**Crystals that contain tin: volume per atom and density**

The 10 crystals that contain tin in the table below were treated with SevenNet-l3i5+D3(BJ) in SevenNet, and their calculated volume per atom and density are listed. The mean atomic mass is not a calculated quantity but follows directly from the chemical formula.

<table>
<tr><th>crystal</th><th>structure</th><th>volume per atom (Å³)</th><th>mean atomic mass (u)</th><th>density (g/cm³)</th></tr>
<tr><td>ZnSnO3</td><td>R-3</td><td>11.67</td><td>46</td><td>6.60</td></tr>
<tr><td>MgSnO2</td><td>I4mm</td><td>16.78</td><td>44</td><td>4.33</td></tr>
<tr><td>Hf2Sn2Se3S5</td><td>Cm</td><td>23.39</td><td>83</td><td>5.87</td></tr>
<tr><td>Li2SnF6</td><td>P321</td><td>11.61</td><td>27</td><td>3.92</td></tr>
<tr><td>SnO2</td><td>P4_2/nmc</td><td>11.64</td><td>50</td><td>7.16</td></tr>
<tr><td>Ca2TiSnO6</td><td>I4/m</td><td>12.00</td><td>34</td><td>4.74</td></tr>
<tr><td>Si3SnO8</td><td>Cmmm</td><td>8.90</td><td>28</td><td>5.14</td></tr>
<tr><td>CdSnO2</td><td>Pmm2</td><td>15.76</td><td>66</td><td>6.93</td></tr>
<tr><td>SiGe5Sn2</td><td>Ama2</td><td>24.93</td><td>79</td><td>5.23</td></tr>
<tr><td>Na2La2Sn3O10</td><td>I4/mmm</td><td>14.21</td><td>49</td><td>5.77</td></tr>
</table>

Of the crystals considered, SiGe5Sn2 has the largest volume per atom, at 24.93 Å³, whereas Si3SnO8, at 8.90 Å³, has the smallest. The mean atomic mass and the volume per atom broadly increase together across the table.

SnO2 and MgSnO2 depart from this pattern: with 50 u against 44 u, SnO2 has the higher mean atomic mass, yet its volume per atom of 11.64 Å³ is smaller than the 16.78 Å³ found for MgSnO2. Separating the table into the 7 crystals that contain oxygen and the others gives mean volumes per atom of 12.99 Å³ and 19.98 Å³ respectively.